Table of minimum direct gaps for crystals of space group I-42m

The following table contains the minimum direct gaps of 8 crystals of space group I-42m. These values were obtained by calculation with HSEsol, run in VASP 6.6.1. Prior to these calculations, PBEsol had been used to relax the crystal structures. The column of mean atomic mass followed from the formula alone and was not part of the calculated results.

\begin{tabular}{lrr}
\hline
crystal & minimum direct gap (eV) & mean atomic mass (u) \\
\hline
HfSn3O8 & 3.5 & 55 \\
In4BiP3 & 0.4 & 95 \\
ZnAg2SnTe4 & 0.3 & 114 \\
TiZnCu2S4 & 1.9 & 46 \\
Zr3HfO8 & 5.8 & 48 \\
HfTiSn2O8 & 4.0 & 49 \\
ZrHf2TiS8 & 1.6 & 63 \\
Cu2ZnSnS4 & 1.1 & 55 \\
\hline
\end{tabular}

The largest minimum direct gap in the table was that of Zr3HfO8 (5.8 eV), and the smallest was that of ZnAg2SnTe4 (0.3 eV). Crystals with a larger minimum direct gap tended to have a lower mean atomic mass. One exception was HfTiSn2O8, whose minimum direct gap of 4.0 eV was larger than the 1.9 eV of TiZnCu2S4, while its mean atomic mass, 49 u, was higher than that of TiZnCu2S4, 46 u. The 3 crystals that contain oxygen had a mean minimum direct gap of 4.4 eV, compared with 1.1 eV for the others.